## Films that contain copper and their computed work function and density of states near the Fermi level

We calculated work function and density of states near the Fermi level for 10 films that contain copper. The method was PBEsol, and the program was VASP 6.6.1. All structures come from an earlier relaxation with PBE.

```
crystal,crystal structure,film,work function (eV),DOS within 0.2 eV of the Fermi level (states/eV per atom)
TiCu(101),P4/nmm,11.1 Å,4.388,0.9
Zn2NiCu(110),–,"8 Å, Ni at the surface",4.773,0.5
Al4CuRu(11-20),R-3m,4.1 Å,4.401,0.8
Fe2CuAuSb2(001),–,"8 Å, Sb at the surface",4.228,1.2
GaCoCuAs(010),Pmn2_1,5.8 Å,4.517,0.8
Cu3Sn(0001),P6_3/mmc,4.3 Å,4.455,0.5
Fe2CuAuP2(001),–,"8 Å, P at the surface",4.386,1.2
ZnCu(110),–,"8 Å, Cu at the surface",4.685,0.4
InCu2Sb(11-20),P-6m2,12.6 Å,4.424,0.4
CuO(101),P4_2/mmc,5.1 Å,5.707,0.7
```

CuO(101) has the largest work function in the table, at 5.707 eV. Fe2CuAuSb2(001) has the smallest, at 4.228 eV. On the whole, the density of states near the Fermi level drops as the work function rises. CuO(101) and InCu2Sb(11-20) go against the tendency. The work function is larger for CuO(101), at 5.707 eV against 4.424 eV. Its density of states near the Fermi level is still higher, at 0.7 states/eV per atom against 0.4 states/eV per atom. A similar work function does not mean a similar density of states near the Fermi level. Al4CuRu(11-20) and Fe2CuAuP2(001) have 4.401 eV and 4.386 eV, but 0.8 states/eV per atom and 1.2 states/eV per atom.